## Computed mean nearest-neighbour distance and minimum direct gap of films with (10-10) faces

I computed mean nearest-neighbour distance and minimum direct gap for 11 films with (10-10) faces with PBE+D3(BJ), using CP2K 2026.2. The results are in the table.

```
crystal,crystal structure,film,mean nearest-neighbour distance (Å),minimum direct gap (eV)
Al4SbAs3(10-10),–,"14 Å, Sb at the surface",2.47,0.85
Al4As3N(10-10),–,"14 Å, N at the surface",2.25,0.97
CdSe(10-10),wurtzite,14.9 Å,2.63,1.07
SnO2(10-10),P3_121,7.6 Å,2.00,1.13
AlGa2In3As3P3(10-10),P31m,6.2 Å,2.45,1.26
ZnO(10-10),wurtzite,5.6 Å,1.90,1.35
CdS(10-10),wurtzite,10.7 Å,2.50,1.48
Al2GaB3P3N3(10-10),P31m,4.8 Å,1.69,1.62
AlAs(10-10),–,"14 Å, As at the surface",2.43,1.71
Al4As3P(10-10),–,"14 Å, P at the surface",2.40,1.80
LiCl(10-10),wurtzite,10.2 Å,2.29,5.85
```

Of all entries, LiCl(10-10) has the largest minimum direct gap (5.85 eV) and Al4SbAs3(10-10) the smallest (0.85 eV). The minimum direct gap does not track the mean nearest-neighbour distance here, as far as I can see.